The table covers 8 crystals that contain antimony. Their density, minimum direct gap, formation energy and effective electron mass were obtained from calculations with LDA in GPAW.

| crystal | density (g/cm³) | minimum direct gap (eV) | formation energy (eV/atom) | electron mass (mₑ) |
|---|---|---|---|---|
| Al2InSb2As (Imm2) | 4.844 | 0.602 | −0.184 | 0.070 |
| Al4SbAsP2 (Pmm2) | 3.380 | 0.648 | −0.421 | 0.268 |
| Al4GeSb2Se (I-42m) | 4.057 | 0.689 | −0.225 | 0.124 |
| Al3InSbP3 (Pmm2) | 3.696 | 0.896 | −0.362 | 0.295 |
| HfIrSb (half-Heusler) | 13.633 | 1.181 | −0.927 | 0.236 |
| NaSbO3 (R3c) | 5.777 | 1.668 | −1.884 | 0.501 |
| TiCoSb (half-Heusler) | 7.945 | 1.866 | −0.785 | 2.021 |
| NaLi2Sb (Heusler) | 3.570 | 1.921 | −0.631 | 0.263 |

NaLi2Sb has the largest minimum direct gap in the table (1.921 eV), and Al2InSb2As has the smallest minimum direct gap (0.602 eV). Across the table, the minimum direct gap largely falls as the formation energy rises. NaLi2Sb and HfIrSb do not follow this: NaLi2Sb has the higher formation energy (−0.631 eV/atom against −0.927 eV/atom), but its minimum direct gap is larger (1.921 eV against 1.181 eV). The 4 crystals that contain aluminium have a mean minimum direct gap of 0.709 eV. For the others, the mean is 1.659 eV.